Reading a table of point defects in crystals that contain gallium: maximum shift of a host atom and outward shift of the neighbours

Here 18 point defects in crystals that contain gallium are set out with their maximum shift of a host atom and outward shift of the neighbours. None of these figures is measured: each was computed with PBEsol in VASP.

```
crystal     crystal structure                                                                                    defect  max. shift of a host atom (Å)  mean outward shift of neighbours (Å)
Ga5Sb2As3                 R3m                                                Ga vacancy (site 5 of 5), cell of 29 atoms                           0.44                                 -0.40
Al3Ga2Sb4P                R3m                                               Al vacancy (next to 4 Sb), cell of 29 atoms                           0.41                                 -0.40
GaB3SbAs3                Pmm2                                          B-on-As antisite (site 2 of 3), cell of 32 atoms                           0.38                                 -0.31
GaN                      R-3m                                                               N vacancy, cell of 27 atoms                           0.25                                 -0.25
Al5GaSb2P4                 Cm                                               Sb vacancy (next to 4 Al), cell of 23 atoms                           0.83                                 -0.19
Al5GaP6                  P3m1                                                Al vacancy (site 3 of 5), cell of 35 atoms                           0.19                                 -0.17
Ga2In2As3P                R3m                                               As vacancy (next to 4 Ga), cell of 31 atoms                           0.63                                 -0.17
AlGa3P4                  Pmm2                                                              Al vacancy, cell of 31 atoms                           0.16                                 -0.15
AlGaInP3                 P3m1                                       P vacancy (next to 1 Al and 3 Ga), cell of 23 atoms                           0.36                                 -0.12
GaIn4As2P3                R3m                                         P-on-As antisite (next to 4 In), cell of 30 atoms                           0.08                                 -0.06
Al5GaSb6                   Pm                                         Al-on-Sb antisite (site 6 of 6), cell of 24 atoms                           0.07                                 -0.05
GaSnTe2                P4/mmm                                                              Sn vacancy, cell of 31 atoms                           0.05                                 -0.03
AlGa2AsP2                P3m1                                                        P-on-Al antisite, cell of 24 atoms                           0.08                                  0.01
GaAl3N4                 P-42m  Ga-on-Al antisite (site 1 of 2), −3% biaxial strain in the (001) plane, cell of 32 atoms                           0.05                                  0.05
Zr2Ga                  I4/mcm                                                       Zr-on-Ga antisite, cell of 24 atoms                           0.06                                  0.05
GaIn2P3                  P3m1                                Ga-on-P antisite (next to 1 Ga and 3 In), cell of 24 atoms                           0.13                                  0.07
AlGa3O6                    Cm                                                Ga vacancy (site 3 of 3), cell of 29 atoms                           0.20                                  0.09
AlGa2N3                  P3m1                                                Ga vacancy (site 1 of 4), cell of 47 atoms                           0.24                                  0.19
```

As a general tendency, where the maximum shift of a host atom is larger, the outward shift of the neighbours is smaller. This does not hold for every pair. Although the maximum shift of a host atom of the Ga vacancy in AlGa2N3 (0.24 Å) is larger than that of the Al-on-Sb antisite in Al5GaSb6 (0.07 Å), the outward shift of the neighbours of the Ga vacancy in AlGa2N3 is larger: 0.19 Å against -0.05 Å. A further case runs against the trend. For the Ga vacancy in AlGa3O6 the maximum shift of a host atom is 0.20 Å and for the Sn vacancy in GaSnTe2 it is 0.05 Å, so the Ga vacancy in AlGa3O6 has the larger maximum shift of a host atom. Even so, the outward shift of the neighbours of the Ga vacancy in AlGa3O6, 0.09 Å, is larger than the -0.03 Å of the Sn vacancy in GaSnTe2. Averaged over the 5 crystals that contain antimony, the outward shift of the neighbours comes to -0.27 Å, compared with -0.04 Å for the rest.